A table of minimum direct gap and effective electron mass for crystals that contain aluminium

For 9 crystals that contain aluminium, the minimum direct gap and effective electron mass were calculated with PBE+D3 in SIESTA, and the results are collected below. The geometries were taken from an earlier relaxation with PBE, a method different from the one used here. Only the mean atomic mass is not a calculated result. It is obtained from the formula.

```
crystal     structure  minimum direct gap (eV)  mean atomic mass (u)  electron mass (mₑ)
AlGaInAs3          Cm                    0.439                  72.7                0.03
AlGaIn2Se6         Cm                    0.856                  80.0                0.16
AlGaIn2S6          Cm                    1.331                  51.9                0.17
Al3GaIn2N6         Cm                    1.540                  38.7                0.19
Al2Ga3InN6      P-4m2                    1.490                  38.5                0.19
Al3As2P          P3m1                    2.163                  43.6                0.33
Al5As4P           R3m                    2.001                  46.6                0.33
AlCuNCl          P3m1                    2.039                  35.0                0.37
LuAl3O6            R3                    4.966                  35.2                0.38
```

Crystals with a larger effective electron mass tend to have a larger minimum direct gap as well. AlCuNCl and Al3As2P provide a counterexample. The effective electron mass of AlCuNCl is larger (0.37 mₑ against 0.33 mₑ), but the minimum direct gap of AlCuNCl is smaller (2.039 eV against 2.163 eV).

Among the crystals, 5 contain indium. Their minimum direct gap averages 1.131 eV, while that of the others averages 2.792 eV. Of the crystals in the table, LuAl3O6 has the largest minimum direct gap, at 4.966 eV, while AlGaInAs3 has the smallest, at 0.439 eV.